Density and elastic constant C44 of crystals of two elements

The following 13 crystals of two elements are listed with their density and elastic constant C44, as calculated with rVV10 in the unnamed program.

| crystal | structure | density (g/cm³) | C44 (GPa) |
|---|---|---|---|
| ZrN | rock salt | 7.1 | 113 |
| PbCl2 | P3m1 | 5.0 | 11 |
| CdCl2 | R-3m | 4.0 | 7 |
| MoSe2 | R3m | 6.6 | 14 |
| PdS2 | Pa-3 | 5.2 | 30 |
| WS2 | R3m | 7.4 | 14 |
| SiO2 | CdI2 type | 3.4 | 7 |
| Ta5Te2 | I4/mmm | 12.5 | 10 |
| SnI2 | R-3m | 5.0 | 7 |
| MgI2 | P4_2/nmc | 3.9 | 8 |
| CdI2 | P4_2/nmc | 4.9 | 8 |
| Se2C | rutile | 3.2 | 3 |
| GeI2 | R-3m | 4.9 | 6 |

- As a rule, the crystals with the higher density are also those whose elastic constant C44 is higher.
- Ta5Te2 and PdS2 go against this tendency. The density of Ta5Te2 is higher (12.5 g/cm³ against 5.2 g/cm³), while its elastic constant C44 is lower: 10 GPa against 30 GPa.
- Among these crystals, the density is highest for Ta5Te2 and lowest for Se2C, at 12.5 g/cm³ and 3.2 g/cm³ respectively.